Results for crystals of space group R3m that contain phosphorus: lattice thermal conductivity at 300 K and mean nearest-neighbour distance

We calculate the lattice thermal conductivity at 300 K and mean nearest-neighbour distance of 10 crystals of space group R3m that contain phosphorus with PET-MAD-S 1.6, using UPET 0.3.1, and collect the results in the table below.

| crystal | lattice thermal conductivity at 300 K (W/(m K)) | mean nearest-neighbour distance (Å) |
|---|---|---|
| AlBP2 | 80 | 2.08 |
| GaSiP | 51 | 2.32 |
| GaAlP2 | 52 | 2.37 |
| Al3GaInP5 | 35 | 2.38 |
| Al2GaInP4 | 29 | 2.38 |
| Al3Ga2As3P2 | 36 | 2.41 |
| Ga5Sb3P2 | 17 | 2.48 |
| Al5Sb3P2 | 24 | 2.50 |
| AlIn4As2P3 | 20 | 2.52 |
| In5As3P2 | 25 | 2.59 |

The mean nearest-neighbour distance and the lattice thermal conductivity at 300 K tend to run in opposite directions: where the mean nearest-neighbour distance is larger, the lattice thermal conductivity at 300 K is usually lower. A comparison of In5As3P2 and Ga5Sb3P2 runs against this tendency. In5As3P2 has the larger mean nearest-neighbour distance of the two (2.59 Å against 2.48 Å), while its lattice thermal conductivity at 300 K (25 W/(m K)) is higher than that of Ga5Sb3P2 (17 W/(m K)). The largest value of the mean nearest-neighbour distance belongs to In5As3P2 (2.59 Å) and the smallest to AlBP2 (2.08 Å).